The table below lists the maximum atomic spin moment and maximum gap near the Fermi level of 7 point defects in crystals that contain oxygen, all calculated with PBEsol+D3 in SIESTA. A prior relaxation with PBEsol fixes the crystal structures used here.

```
crystal    crystal structure                                                                defect  max. spin moment of an atom (μB)  max. gap near the Fermi level (eV)
LiNO3                   R-3c                                    N-on-Li antisite, cell of 40 atoms                               1.8                                1.38
Si2SnO6                 C2/c                                          Sn vacancy, cell of 35 atoms                               1.0                                2.93
La2O3                   C2/m  N-doped, −4.5% biaxial strain in the (11-20) plane, cell of 25 atoms                               0.7                                2.20
BeSO4                    I-4                                          Be vacancy, cell of 29 atoms                               0.3                                6.21
Bi2SeO2               I4/mmm                                             N-doped, cell of 25 atoms                               0.2                                0.63
SiCO4                   P2_1                                            Al-doped, cell of 24 atoms                               0.2                                5.89
LiLa4AuO8               Cmmm                                            Ba-doped, cell of 28 atoms                               0.1                                1.58
```

We find no obvious pattern linking the maximum atomic spin moment to the maximum gap near the Fermi level across the table. No crystal here has a maximum atomic spin moment above that of the N-on-Li antisite in LiNO3, 1.8 μB, and none falls below that of Ba-doped LiLa4AuO8, 0.1 μB.